# Calculated band gap and mean nearest-neighbour distance of crystals of four elements

Calculated values (PBE, Quantum ESPRESSO) of the band gap and mean nearest-neighbour distance are tabulated for 8 crystals of four elements.

| crystal | band gap (eV) | mean nearest-neighbour distance (Å) |
|---|---|---|
| Li2TaNbO6 (Amm2) | 3.4 | 1.907 |
| KLiTiN2 (P-4m2) | 1.9 | 2.146 |
| Ba6HfTiO10 (I-42m) | 2.9 | 2.265 |
| NaCuSnN2 (P-4m2) | 0.0 | 2.268 |
| CoNi3Si2Ge2 (Pm) | 0.0 | 2.311 |
| Ga2In2AsP3 (Amm2) | 0.4 | 2.466 |
| ZnCd2SeS2 (P3m1) | 1.0 | 2.482 |
| TiAl5CoMo (P4/mmm) | 0.0 | 2.648 |

Crystals with a larger band gap mostly have a smaller mean nearest-neighbour distance. Against the tendency, the mean nearest-neighbour distance of ZnCd2SeS2 is larger than that of NaCuSnN2 (2.482 Å against 2.268 Å), although ZnCd2SeS2 has the larger band gap (1.0 eV against 0.0 eV). TiAl5CoMo has the largest mean nearest-neighbour distance (2.648 Å) and Li2TaNbO6 the smallest mean nearest-neighbour distance (1.907 Å).